We calculate the volume per atom and density of 12 crystals of two elements with revPBE+D3(BJ), running GPAW, and collect the results in this table. The formula alone fixes the mean atomic mass, so this column is not a calculated result.

```
crystal	volume per atom (Å³)	mean atomic mass (u)	density (g/cm³)
Li2S (antifluorite)	14.17	15.3	1.79
BeS (zinc blende)	13.77	20.5	2.48
MgB2 (P6/mmm)	9.16	15.3	2.77
GaF (zinc blende)	24.51	44.4	3.00
SiC (wurtzite)	10.23	20.0	3.25
ZrS2 (CdI2 type)	20.95	51.8	4.10
InAs (zinc blende)	28.14	94.9	5.60
TiNi (CsCl type)	12.87	53.3	6.87
MoSe2 (P6_3/mmc)	18.92	84.6	7.43
HgS (zinc blende)	25.84	116.3	7.47
MoP (WC type)	13.81	63.5	7.63
HgSe (zinc blende)	29.20	139.8	7.95
```

The table's largest volume per atom belongs to HgSe (29.20 Å³), its smallest to MgB2 (9.16 Å³). As a rule, though not without exceptions, the mean atomic mass is higher where the volume per atom is larger. Li2S and TiNi run against this tendency: Li2S has the larger volume per atom (14.17 Å³ against 12.87 Å³), yet its mean atomic mass is lower (15.3 u against 53.3 u).